Crystals that contain lead: mean nearest-neighbour distance, band gap and density

Here we turn to 11 crystals that contain lead, whose mean nearest-neighbour distance, band gap and density were calculated with r2SCAN+rVV10. All calculations were made in the unnamed code, and the table below sets out the results.

```
crystal             mean nearest-neighbour distance (Å)  band gap (eV)  density (g/cm³)
Hf3PbO8 (Immm)                                   2.0870            2.0            9.387
LaPbO (P4/nmm)                                   2.6576            0.0            8.402
PbI2 (CdI2 type)                                 3.2360            2.6            6.027
CaPbI4 (P2/m)                                    3.1526            3.2            5.046
HfTiPb2O6 (Pmm2)                                 2.0375            2.7            9.121
SnPbSeS (Pmc2_1)                                 2.6740            0.8            6.854
Pb3SeS2 (I4/mmm)                                 2.9634            0.5            7.784
SnPbO2 (P4mm)                                    2.2281            0.7            8.111
Sn3Pb3TeSe2S3 (Cm)                               2.8597            0.3            6.834
BaTi2PbO6 (Imm2)                                 2.0232            2.6            7.054
CaWPb2O6 (I4/m)                                  2.0905            2.4            8.770
```

Between the density and the band gap no clear relation can be seen in this table. If we separate the 3 crystals that contain selenium from the rest, the mean band gap is 0.5 eV in the first group and 2.0 eV in the second. A word of caution is in order: the calculations do not establish that each of these crystals can be made, and some of them exist only on paper.